The following table holds calculated values of the density of states near the Fermi level and Fermi velocity for 12 crystals of space group P-3m1. The calculations were done with LDA in GPAW. The mean atomic mass is listed for reference. It follows from the formula and is not a result of the calculations.

```
crystal  mean atomic mass (u)  DOS within 0.2 eV of the Fermi level (states/eV per atom)  mean Fermi velocity (×10⁵ m/s)
MgAl2                   26.09                                                       0.36                           11.68
LiTiS2                  29.73                                                       0.47                            4.03
Al2Ni                   37.55                                                       0.37                            6.46
VMoC2                   42.73                                                       0.71                            3.15
TaNbC2                  74.47                                                       0.44                            4.38
HfMoC2                  74.62                                                       0.41                            3.30
NiMo2                   83.53                                                       1.05                            3.81
HfMoP2                  84.10                                                       0.39                            4.06
NiRh2                   88.17                                                       1.62                            3.42
AlAuSe2                 95.47                                                       0.33                            3.99
HfTaC2                  95.87                                                       0.29                            6.06
LiAuSn2                110.33                                                       0.35                           10.07
```

The highest Fermi velocity in the table is found for MgAl2 (11.68 ×10⁵ m/s), and the lowest for VMoC2 (3.15 ×10⁵ m/s). A tendency can be seen for the density of states near the Fermi level to be lower where the Fermi velocity is higher. An exception is seen with MgAl2 and HfTaC2: MgAl2 has the higher Fermi velocity (11.68 ×10⁵ m/s against 6.06 ×10⁵ m/s), yet its density of states near the Fermi level (0.36 states/eV per atom) is higher than that of HfTaC2 (0.29 states/eV per atom). The 4 crystals that contain molybdenum have a mean Fermi velocity of 3.58 ×10⁵ m/s, and the others one of 6.26 ×10⁵ m/s.